For this report I calculated the band gaps of 14 crystals that contain fluorine, using rSCAN in GPAW, and the results are gathered in the table below. Prior to the calculations reported here, each structure was relaxed with PBEsol. The mean atomic mass was not calculated but simply worked out from each formula.

| crystal | structure | band gap (eV) | mean atomic mass (u) |
|---|---|---|---|
| Mg4H7F | Amm2 | 4.55 | 10.27 |
| RbKAl2F8 | Cmmm | 8.03 | 27.54 |
| AgHF2 | R-3m | 1.91 | 36.72 |
| LiIrF6 | R-3 | 0.00 | 39.14 |
| LiPtF6 | R-3 | 0.00 | 39.50 |
| Cu2PF | R-3m | 0.00 | 44.27 |
| AlTlF4 | P4/mmm | 4.64 | 51.23 |
| CsKPtF6 | F-43m | 3.22 | 53.45 |
| LiSbBr2F2 | Pmn2_1 | 3.21 | 54.42 |
| LaOF | P4/nmm | 2.82 | 57.97 |
| SrBrF | P4/nmm | 5.72 | 62.17 |
| BaBrF | P4/nmm | 5.31 | 78.74 |
| PbF2 | P2_12_12_1 | 4.63 | 81.73 |
| InTl2BiF6 | Fm-3m | 0.36 | 84.65 |

Mg4H7F (band gap 4.55 eV) and PbF2 (band gap 4.63 eV) are nearly identical in band gap but not in mean atomic mass, which is 10.27 u and 81.73 u respectively. In this table there is no clear relationship between the band gap and the mean atomic mass. Taking the 3 crystals that contain lithium on their own gives a mean band gap of 1.07 eV, while the rest of the table averages 3.74 eV.